### Values of density and volume per atom in crystals of three elements

Calculations with PBE in VASP supplied the density and volume per atom of the 13 crystals of three elements shown in the table. Unlike the other columns, the mean atomic mass derives from the formula rather than from the calculations.

| crystal | structure | density (g/cm³) | mean atomic mass (u) | volume per atom (Å³) |
|---|---|---|---|---|
| GeSbTe3 | P4mm | 5.680 | 115 | 33.75 |
| Zr2WGe2 | P6/mmm | 7.262 | 102 | 23.39 |
| AlGa3Sb4 | P-43m | 4.990 | 90 | 30.08 |
| K3RuW | P4/mmm | 3.317 | 80 | 40.27 |
| TaNbN2 | P6/mmm | 7.641 | 75 | 16.40 |
| Zn2BeSe3 | Cm | 4.869 | 63 | 21.41 |
| Sc4Nb3C | P-43m | 4.957 | 59 | 19.70 |
| Zr3AlN3 | R-3m | 6.182 | 49 | 13.15 |
| Sr4AlO5 | P3m1 | 4.466 | 46 | 17.01 |
| TiMoSi6 | Fm-3m | 4.588 | 39 | 14.13 |
| Li3SeF | P6_3/mmc | 2.989 | 24 | 13.20 |
| Na3AlO3 | P-4m2 | 1.895 | 21 | 18.02 |
| Al3BN2 | P3m1 | 2.811 | 20 | 11.79 |

The volume per atom ranges from 11.79 Å³ for Al3BN2 to 40.27 Å³ for K3RuW. On the whole, the mean atomic mass increases with the volume per atom, though the trend admits exceptions. Take Na3AlO3 and Zr3AlN3. The volume per atom of Na3AlO3 is larger, 18.02 Å³ against 13.15 Å³, but its mean atomic mass, 21 u, is lower than that of Zr3AlN3, 49 u. A mean volume per atom of 13.78 Å³ applies to the 3 crystals that contain nitrogen, while the rest average 23.10 Å³.